This table collects calculated electron affinity and band gap for 8 films that contain cadmium, obtained with rSCAN in VASP 6.6.1. The calculations used crystal structures that had been relaxed beforehand with PBEsol.

```json
[
  {"crystal": "CdHgTeS(11-20)", "crystal structure": "–", "film": "8 Å, Te at the surface", "electron affinity (eV)": 3.96, "band gap (eV)": 1.8},
  {"crystal": "ZnCd3Se4(010)", "crystal structure": "Cm", "film": "8.4 Å", "electron affinity (eV)": 4.07, "band gap (eV)": 2.1},
  {"crystal": "CdHgSeS(11-20)", "crystal structure": "–", "film": "8 Å, Se at the surface", "electron affinity (eV)": 4.39, "band gap (eV)": 1.7},
  {"crystal": "Cd2HgSeS2(11-20)", "crystal structure": "P3m1", "film": "8.4 Å", "electron affinity (eV)": 4.45, "band gap (eV)": 1.6},
  {"crystal": "ZnCd2Hg2S5(100)", "crystal structure": "Imm2", "film": "8.1 Å", "electron affinity (eV)": 4.48, "band gap (eV)": 1.5},
  {"crystal": "CdHgS2(11-20)", "crystal structure": "–", "film": "8 Å, S at the surface", "electron affinity (eV)": 4.50, "band gap (eV)": 1.7},
  {"crystal": "CdSe(10-10)", "crystal structure": "wurtzite", "film": "14.9 Å", "electron affinity (eV)": 4.54, "band gap (eV)": 1.4},
  {"crystal": "V2Cd2O7(110)", "crystal structure": "C2/m", "film": "16.3 Å", "electron affinity (eV)": 4.65, "band gap (eV)": 2.9}
]
```

The band gap does not follow the electron affinity in any clear way for these crystals.